## Table: formation energy, longitudinal speed of sound and Debye temperature for crystals of 5 elements

I calculated the formation energy, longitudinal speed of sound and Debye temperature of 9 crystals of 5 elements with MACE-MPA-0 in MACE 0.3.16. The results are in the table.

```json
[
  {"crystal": "Ga12BiSb4AsP6 (Cm)", "formation energy (eV/atom)": -0.22, "longitudinal speed of sound (km/s)": 4.29, "elastic Debye temperature (K)": 265.4},
  {"crystal": "LaYTaNbO8 (C2)", "formation energy (eV/atom)": -3.34, "longitudinal speed of sound (km/s)": 5.63, "elastic Debye temperature (K)": 413.2},
  {"crystal": "AlGa2Sb3As4P2 (Cm)", "formation energy (eV/atom)": -0.09, "longitudinal speed of sound (km/s)": 3.96, "elastic Debye temperature (K)": 234.6},
  {"crystal": "HfTiMo2CN3 (P3m1)", "formation energy (eV/atom)": -0.69, "longitudinal speed of sound (km/s)": 6.96, "elastic Debye temperature (K)": 518.7},
  {"crystal": "CsLiTaNbO6 (R3m)", "formation energy (eV/atom)": -2.55, "longitudinal speed of sound (km/s)": 4.51, "elastic Debye temperature (K)": 284.4},
  {"crystal": "CaMgSnPBr3 (Pmmm)", "formation energy (eV/atom)": -1.14, "longitudinal speed of sound (km/s)": 3.88, "elastic Debye temperature (K)": 231.1},
  {"crystal": "Ga3InSbAs2P (Pm)", "formation energy (eV/atom)": -0.22, "longitudinal speed of sound (km/s)": 4.16, "elastic Debye temperature (K)": 253.9},
  {"crystal": "AlGaInAsP2 (Cm)", "formation energy (eV/atom)": -0.38, "longitudinal speed of sound (km/s)": 5.38, "elastic Debye temperature (K)": 334.5},
  {"crystal": "Cs2Y2Hg2Se5S (Amm2)", "formation energy (eV/atom)": -1.25, "longitudinal speed of sound (km/s)": 2.81, "elastic Debye temperature (K)": 168.3}
]
```

The order by longitudinal speed of sound and the order by Debye temperature are identical, without exception. HfTiMo2CN3 has the highest longitudinal speed of sound in the table (6.96 km/s). The lowest longitudinal speed of sound belongs to Cs2Y2Hg2Se5S (2.81 km/s).